**Computed Poisson's ratio and shear modulus for crystals that contain indium**

We calculated the Poisson's ratio and shear modulus of 14 crystals that contain indium with PET-MAD-S 1.6, using UPET, and collected the results in this table. No calculation is needed for the mean atomic mass, since the formula fixes it.

| crystal | structure | Poisson's ratio | shear modulus (GPa) | mean atomic mass (u) |
|---|---|---|---|---|
| MgTi4InC2 | P-6m2 | 0.21 | 77.40 | 44.3 |
| In2TeS | Pmn2_1 | 0.24 | 16.58 | 97.3 |
| AlInBAs3 | Cm | 0.25 | 46.52 | 62.9 |
| Al2Ga2InAs5 | Imm2 | 0.26 | 36.74 | 68.3 |
| AlGa2InSb4 | R3m | 0.27 | 25.34 | 96.0 |
| AlGaIn2P4 | Pm | 0.27 | 38.58 | 56.3 |
| Al3In3Sb2AsP3 | P1 | 0.27 | 31.59 | 69.7 |
| Al5InSb4As2 | P3m1 | 0.28 | 28.18 | 73.9 |
| In2SbP | Cm | 0.29 | 24.98 | 95.6 |
| In4Sb3P | P-43m | 0.30 | 21.33 | 106.9 |
| La3GaIn2Pt3 | Amm2 | 0.31 | 35.23 | 144.6 |
| GaInC3N6 | R3c | 0.32 | 33.40 | 27.7 |
| In4AsPN2 | P-42m | 0.33 | 34.73 | 74.1 |
| La4Mg3InAg8 | Pm-3m | 0.47 | 3.34 | 100.4 |

The shear modulus and the mean atomic mass mostly move in opposite directions, so a higher shear modulus usually means a lower mean atomic mass. La3GaIn2Pt3 and In2SbP go against the trend. With 35.23 GPa against 24.98 GPa, La3GaIn2Pt3 has the higher shear modulus, yet its mean atomic mass of 144.6 u is higher than the 95.6 u of In2SbP.

AlInBAs3 breaks the pattern too when set against GaInC3N6. Its shear modulus is higher (46.52 GPa compared with 33.40 GPa), but the mean atomic mass of AlInBAs3 (62.9 u) is higher than that of GaInC3N6 (27.7 u). MgTi4InC2 comes out on top for shear modulus with 77.40 GPa, while La4Mg3InAg8 sits at the bottom with 3.34 GPa.